A computational survey of elastic constant C13, mean nearest-neighbour distance and minimum optical phonon frequency in crystals of space group R-3m

The table gives the elastic constant C13, mean nearest-neighbour distance and minimum optical phonon frequency of 10 crystals of space group R-3m, all of which I computed at the SevenNet-l3i5 level using SevenNet 0.13.0.

```
crystal      C13 (GPa)  mean nearest-neighbour distance (Å)  min. optical phonon at Γ (cm⁻¹)
HfTi4N5          200.7                               2.1489                             96.3
Ti4AlN5          184.8                               2.0953                            116.7
TiCrC2           179.1                               2.0829                            135.9
Cu3AuO2           96.6                               1.8805                             57.5
In2Cu3Rh3         91.9                               2.6745                             48.4
AlAuO2            83.1                               2.1203                            -86.2
Sn2CO             81.2                               2.4363                           -285.3
Ca4ZnO5           64.6                               2.3554                             58.9
Zr2Hf2TiS10       64.1                               2.5345                             16.2
BePbS2            45.1                               2.5421                           -288.2
```

At the upper end of the minimum optical phonon frequency values lies TiCrC2 with 135.9 cm⁻¹. At the lower end lies BePbS2 with -288.2 cm⁻¹. In general, the minimum optical phonon frequency is higher where the elastic constant C13 is higher, although the trend is not strict.

An exception is found for HfTi4N5 and TiCrC2: the elastic constant C13 of HfTi4N5 is higher (200.7 GPa against 179.1 GPa), yet its minimum optical phonon frequency is lower (96.3 cm⁻¹ against 135.9 cm⁻¹). I find a mean minimum optical phonon frequency of 91.3 cm⁻¹ for the 4 crystals that contain titanium, and of -82.5 cm⁻¹ for all others. The table lists the computed phonon frequencies, with imaginary ones written as negative values. A structure with such a frequency is not stable in the form I considered.